**Crystals of space group R-3c that contain oxygen: maximum zone-centre phonon frequency without LO shift, electronic permittivity and density**

Listed are 13 crystals of space group R-3c that contain oxygen with their maximum zone-centre phonon frequency without LO shift, electronic permittivity and density, as calculated with PBE in VASP.

```
crystal  max. phonon at Γ, no LO shift (cm⁻¹)  electronic relative permittivity  density (g/cm³)
CaCO3                                  1399.5                             2.719             2.61
ScBO3                                  1191.0                             3.907             3.35
AlBO3                                  1223.1                             3.215             3.50
Sc2O3                                   623.5                             4.777             3.83
Mg4PdO6                                 680.3                             5.410             4.06
Ca4PdO6                                 562.8                             5.109             4.20
ZnCO3                                  1369.5                             3.415             4.24
GaBO3                                  1205.4                             3.720             4.78
InBO3                                  1195.4                             3.688             5.29
Sr4PdO6                                 500.6                             4.977             5.48
YGaO3                                   671.4                             4.635             6.04
CdSiO3                                  771.0                             4.344             6.57
LiTaO3                                  884.3                             5.417             7.19
```

Among these crystals the electronic permittivity is highest for LiTaO3 (5.417) and lowest for CaCO3 (2.719). A higher electronic permittivity tends to go with a lower maximum zone-centre phonon frequency without LO shift. LiTaO3 departs from this: its electronic permittivity is higher than that of Sc2O3 (5.417 against 4.777), yet its maximum zone-centre phonon frequency without LO shift is higher (884.3 cm⁻¹ against 623.5 cm⁻¹).